What follows is a table of lattice parameter a, shear modulus and elastic constant C11 for 13 crystals of space group Fm-3m that contain oxygen, all of it calculated with PET-OMat-S in UPET 0.3.1.

| crystal | a (Å) | shear modulus (GPa) | C11 (GPa) |
|---|---|---|---|
| CoWPb2O6 | 8.08 | 47.84 | 184 |
| SrRu2PbO6 | 7.96 | 56.82 | 232 |
| Sr2FeSO6 | 7.67 | 62.71 | 189 |
| Sr2FeTeO6 | 8.08 | 63.66 | 198 |
| Ca2NiMoO6 | 7.82 | 65.13 | 242 |
| Sr2FeSeO6 | 7.87 | 66.36 | 198 |
| BaSrRu2O6 | 8.02 | 67.23 | 239 |
| Sr2FeOsO6 | 7.94 | 77.76 | 254 |
| Sr2MnFeO6 | 7.81 | 79.72 | 222 |
| BaCaMn2O6 | 7.83 | 82.25 | 208 |
| KBaTi2O6 | 8.01 | 91.97 | 277 |
| KBaTa2O6 | 8.16 | 102.26 | 367 |
| KBaV2O6 | 7.85 | 106.78 | 285 |

The elastic constant C11 and the shear modulus largely move in step: the higher the one, the higher the other, as a rule. The rule does not hold for Ca2NiMoO6 compared with BaCaMn2O6. Its elastic constant C11 is higher (242 GPa versus 208 GPa), but its shear modulus is lower (65.13 GPa versus 82.25 GPa). Splitting the table in two, I get a mean shear modulus of 100.34 GPa for the 3 crystals that contain potassium and of 66.95 GPa for the rest.